Calculations with PBE in VASP supply the mean nearest-neighbour distance, formation energy and density of 18 crystals of space group Imm2 that contain arsenic, and the table collects the results. Mean atomic mass is included for comparison, but it comes from the formula and not from the calculations.

```
crystal       mean nearest-neighbour distance (Å)  mean atomic mass (u)  formation energy (eV/atom)  density (g/cm³)
In5AsN4                                      2.24                 70.50                      0.1265              6.4
Al4In4Bi7As                                  2.76                131.56                      0.0168              6.2
TiSnAs2Se2                                   2.61                 79.06                     -0.3671              5.9
Ga3In2As3N2                                  2.32                 69.16                     -0.0436              5.7
GeAs2Te3S                                    2.57                 91.05                      0.0816              5.4
In5Sb4As                                     2.80                113.61                     -0.1363              5.4
In3SbAs2                                     2.71                102.68                     -0.1902              5.4
In7Sb3As3P                                   2.72                101.77                     -0.1604              5.3
In5Sb2As2P                                   2.68                 99.84                     -0.1703              5.3
AlIn4Sb4As                                   2.77                104.82                     -0.1394              5.2
Ga4InAs5                                     2.51                 76.83                     -0.3164              5.1
In5SbAs2P2                                   2.64                 90.77                     -0.1951              5.1
AlGa2SbAs2                                   2.54                 73.01                     -0.2895              4.7
Al2Ga2InAs5                                  2.50                 68.28                     -0.3700              4.6
AlIn4AsP4                                    2.54                 68.51                     -0.2937              4.4
Al2InAs3                                     2.51                 65.59                     -0.3987              4.3
Al3Ga2As3P2                                  2.42                 50.71                     -0.4747              3.7
Cs3Rb2Ca2As3                                 3.47                 87.46                     -0.5281              3.7
```

The mean nearest-neighbour distance ranges from 2.24 Å for In5AsN4 up to 3.47 Å for Cs3Rb2Ca2As3, so these two crystals mark the smallest and the largest mean nearest-neighbour distance in the table. On the whole, the mean atomic mass and the mean nearest-neighbour distance rise together: where the mean atomic mass is higher, the mean nearest-neighbour distance is mostly larger too, with some exceptions. Compare In3SbAs2 with Cs3Rb2Ca2As3: In3SbAs2 has the higher mean atomic mass, 102.68 u against 87.46 u, while its mean nearest-neighbour distance of 2.71 Å is smaller than the 3.47 Å of Cs3Rb2Ca2As3. A further exception is In5AsN4: its mean atomic mass of 70.50 u is higher than the 65.59 u of Al2InAs3, yet its mean nearest-neighbour distance, 2.24 Å, is smaller than that of Al2InAs3, 2.51 Å.